## Minimum direct gaps across a set of crystals of space group P6_3mc

Using VASP 6.6.1 with HSE06, the minimum direct gaps were calculated for 16 crystals of space group P6_3mc, and the results are gathered in the table. All calculations start from structures that had already been relaxed with PBE. The mean atomic mass in the table requires no calculation, since it follows from the formula.

| crystal | minimum direct gap (eV) | mean atomic mass (u) |
|---|---|---|
| Mg2SiO4 | 4.4 | 20 |
| Al2GaN3 | 4.3 | 28 |
| LiCoO2 | 4.1 | 24 |
| ScGa2N3 | 3.2 | 38 |
| SiSnC2 | 3.1 | 43 |
| MgZn2O3 | 3.0 | 34 |
| MgZnSe2 | 2.6 | 62 |
| CdZnS2 | 2.4 | 60 |
| CdS | 2.1 | 72 |
| Ga2InP3 | 1.7 | 58 |
| Ga2InN3 | 1.6 | 49 |
| SnC | 1.5 | 65 |
| NaFeN | 1.4 | 31 |
| CaIn2AsP | 0.8 | 75 |
| Ga2InAs3 | 0.4 | 80 |
| HgS | 0.4 | 116 |

The series Ga2InN3 1.6 eV, Ga2InP3 1.7 eV, Ga2InAs3 0.4 eV shows no steady trend in the minimum direct gap as one element moves down its group. In this set the mean atomic mass and the minimum direct gap pull in opposite directions: where the mean atomic mass is higher, the minimum direct gap is mostly smaller.

MgZnSe2 does not fit this tendency: its mean atomic mass is higher than that of NaFeN (62 u against 31 u), yet its minimum direct gap is larger (2.6 eV against 1.4 eV). Of the crystals in the table, 3 contain oxygen. Their mean minimum direct gap is 3.8 eV, against 2.0 eV for the others.